Table of formation energy, density of states near the Fermi level and volume per atom for crystals of space group P4/mmm that contain gallium

The table lists the formation energy, density of states near the Fermi level and volume per atom of 13 crystals of space group P4/mmm that contain gallium, as calculated with PBEsol in the unnamed plane-wave code.

| crystal | formation energy (eV/atom) | DOS within 0.2 eV of the Fermi level (states/eV per atom) | volume per atom (Å³) |
|---|---|---|---|
| AlGaNi2 | -0.55 | 0.43 | 11.78 |
| La6MgGa | -0.15 | 1.28 | 29.91 |
| GaRh5P | -0.43 | 0.76 | 13.74 |
| AlGaCo2 | -0.48 | 0.59 | 11.34 |
| La2GaIn | -0.54 | 0.63 | 27.53 |
| Ti2GaMo | -0.42 | 0.64 | 15.34 |
| HfZn2Ga | -0.38 | 0.28 | 15.72 |
| TiGa3 | -0.19 | 0.65 | 16.38 |
| LuAl2GaO6 | -2.38 | 0.34 | 9.71 |
| GaCuTe2 | -0.07 | 0.45 | 21.89 |
| Ta3GaRu2 | -0.23 | 0.66 | 15.86 |
| Al2GaCo3 | -0.53 | 0.56 | 11.31 |
| Ga3Co2Ir | -0.35 | 0.42 | 12.26 |

The volume per atom is largest for La6MgGa, at 29.91 Å³, and smallest for LuAl2GaO6, at 9.71 Å³. The table shows a tendency for the formation energy to be higher in crystals whose volume per atom is larger. One exception concerns La2GaIn and Ga3Co2Ir. The volume per atom is larger for La2GaIn (27.53 Å³) than for Ga3Co2Ir (12.26 Å³), while the formation energy of La2GaIn, at -0.54 eV/atom, is lower than that of Ga3Co2Ir, at -0.35 eV/atom. For the 4 crystals that contain aluminium, the volume per atom averages 11.04 Å³. The other crystals average 18.74 Å³.